Calculated values of band gaps for 15 crystals of three elements follow. Method: LDA, program: FLEUR. Before the calculations, each structure was relaxed using PBE+D3(BJ). Mean atomic mass comes from the formula, not from the calculations.

| crystal | structure | band gap (eV) | mean atomic mass (u) |
|---|---|---|---|
| ScAl2N3 | P-3m1 | 1.92 | 23.5 |
| Al2SeS | P3m1 | 1.21 | 41.2 |
| NbMoS4 | Cm | 0.00 | 52.8 |
| MnReS4 | P-1 | 0.61 | 61.6 |
| Sn5SeS9 | P3m1 | 0.60 | 64.1 |
| ReMoS4 | Pmma | 0.00 | 68.4 |
| NbTeS | P-6m2 | 0.00 | 84.2 |
| HfMoSe4 | P-3m1 | 0.00 | 98.4 |
| HfSnSe4 | P-3m1 | 0.15 | 102.2 |
| ZnHg2Se3 | C2 | 0.63 | 117.2 |
| OsI2Br2 | Cmmm | 0.00 | 120.8 |
| WTeSe | P-6m2 | 0.71 | 130.1 |
| BiSbI6 | R3 | 2.03 | 136.5 |
| W3MoTe8 | Pm | 0.00 | 139.0 |
| In2AgAu2 | P3m1 | 0.00 | 146.3 |

Band gap and mean atomic mass look unrelated across these entries.